# Computed formation energy and bulk modulus for crystals that contain silicon

For 13 crystals that contain silicon, the formation energy and bulk modulus given in the table were obtained from PET-OMat-S calculations performed with UPET.

```
crystal             formation energy (eV/atom)  bulk modulus (GPa)
MnRh2Si (Heusler)                      −0.5774              202.77
TaWSi3Ge (Amm2)                        −0.2585              183.69
WMoSi2Ge2 (Cm)                         −0.1822              179.94
TaVSi4 (P6_222)                        −0.4502              177.84
Co2NiMo2Si4 (P3m1)                     −0.1644              176.26
Ni2IrSi6 (P-3m1)                       −0.3930              154.41
Ni2PdPtSi3Ge (Pm)                      −0.4897              151.65
Nb6SiPb (Pm-3)                         −0.0949              151.26
TiPdSi2 (Pmc2_1)                       −0.4899              138.25
Si5Ge2SnC4 (P3m1)                       0.3162              120.00
Si6GeSn2C3 (P1)                         0.3864               78.51
Si7Sn (P-43m)                           0.0781               78.32
Si6Ge5Sn5 (Cm)                          0.1361               53.82
```

The formation energy ranges from −0.5774 eV/atom for MnRh2Si to 0.3864 eV/atom for Si6GeSn2C3. A lower bulk modulus is mostly found in crystals whose formation energy is higher. For WMoSi2Ge2 and TiPdSi2 the tendency does not hold. With −0.1822 eV/atom, the formation energy of WMoSi2Ge2 is higher than the −0.4899 eV/atom of TiPdSi2, yet its bulk modulus, 179.94 GPa, is higher than 138.25 GPa. The 4 crystals that contain tin have a mean formation energy of 0.2292 eV/atom, while the remaining ones average −0.3445 eV/atom.